## Computed volume per atom, density and density of states near the Fermi level of crystals of four elements

The table lists volume per atom, density and density of states near the Fermi level for 8 crystals of four elements. I calculated every value with BLYP, running SIESTA 5.4.2.

| crystal | volume per atom (Å³) | density (g/cm³) | DOS within 0.2 eV of the Fermi level (states/eV per atom) |
|---|---|---|---|
| SrZrNi2Sb2 (R3m) | 23.56 | 6.34 | 0.22 |
| SrHfNi2Sb2 (R3m) | 23.40 | 7.42 | 0.25 |
| HfHClO (Pmm2) | 15.41 | 6.22 | 0.63 |
| TiHClO (Pmm2) | 13.81 | 3.02 | 0.31 |
| Mn2FeSnO6 (R3) | 11.53 | 5.48 | 0.72 |
| TiAlCuIr (F-43m) | 14.80 | 9.28 | 0.86 |
| SrTiNi2Sb2 (R3m) | 22.59 | 6.08 | 0.33 |
| TaNb3C2N2 (Pmm2) | 11.73 | 9.06 | 0.59 |

The highest density of states near the Fermi level belongs to TiAlCuIr (0.86 states/eV per atom), while SrZrNi2Sb2 has the lowest (0.22 states/eV per atom). Broadly speaking, a crystal with a larger volume per atom has a lower density of states near the Fermi level, but the pattern is not strict. Compare HfHClO with TiHClO. The volume per atom of HfHClO is larger (15.41 Å³ against 13.81 Å³), and still its density of states near the Fermi level of 0.63 states/eV per atom is higher than that of TiHClO, which is 0.31 states/eV per atom. Averaged over the 3 crystals that contain strontium, the density of states near the Fermi level comes to 0.27 states/eV per atom. For the rest it is 0.62 states/eV per atom.

Keep in mind that some of these crystals exist only on paper, and the calculations say nothing about whether each one can be made.